For 10 crystals of space group C2/m that contain tungsten, the densities of states near the Fermi level were calculated with PBE in FLEUR. The results are listed in the table below. Before these calculations, the structures had been relaxed with a different method, PBEsol. Unlike the calculated properties, the mean atomic mass requires nothing beyond the formula.

| crystal | mean atomic mass (u) | DOS within 0.2 eV of the Fermi level (states/eV per atom) |
|---|---|---|
| TiW4 | 156.6 | 0.62 |
| WP2 | 81.9 | 0.28 |
| WMo2Si2Ge4 | 80.3 | 0.17 |
| CrWSi4 | 58.0 | 0.12 |
| Zr2V2ReW | 109.1 | 0.80 |
| W2Mo5 | 121.1 | 0.57 |
| W2Mo3 | 131.1 | 0.54 |
| FeNiW4B4 | 89.3 | 0.39 |
| WMoSi4 | 65.4 | 0.08 |
| W4Mo | 166.3 | 0.49 |

In most of the table, where the density of states near the Fermi level is higher, the mean atomic mass is higher as well. The tendency does not hold for Zr2V2ReW and W4Mo. The density of states near the Fermi level of Zr2V2ReW, 0.80 states/eV per atom, is higher than that of W4Mo, 0.49 states/eV per atom, but its mean atomic mass, 109.1 u, is lower than the 166.3 u of W4Mo. The density of states near the Fermi level ranges from 0.08 states/eV per atom for WMoSi4 to 0.80 states/eV per atom for Zr2V2ReW.